Here we collect the c-axis product of resistivity and mean free path, basal-plane Drude plasma energy and formation energy of 6 crystals that contain copper. Every value was calculated with PBE, using VASP.

```
crystal,structure,c-axis product of resistivity and mean free path (×10⁻¹⁶ Ω m²),basal-plane Drude plasma energy (eV),formation energy (eV/atom)
Ti2Cu2Ag,R3m,12.791,4.70,0.111
NiCu2Ru,P4/mmm,8.545,4.81,0.288
NiCu2Ag,P4/mmm,8.659,5.58,0.128
CuRh,NiAs type,7.305,6.79,0.081
CuAgSnBi,P3m1,18.284,7.22,0.048
Al2Cu,CdI2 type,14.997,8.40,-0.104
```

Of all the crystals in the table, NiCu2Ru has the highest formation energy at 0.288 eV/atom, while Al2Cu has the lowest formation energy at -0.104 eV/atom. If you sort the crystals by formation energy, the basal-plane Drude plasma energy generally falls as you go, if not at every single step. Not every crystal fits, though. NiCu2Ru has a higher formation energy than Ti2Cu2Ag (0.288 eV/atom against 0.111 eV/atom), yet a higher basal-plane Drude plasma energy (4.81 eV against 4.70 eV).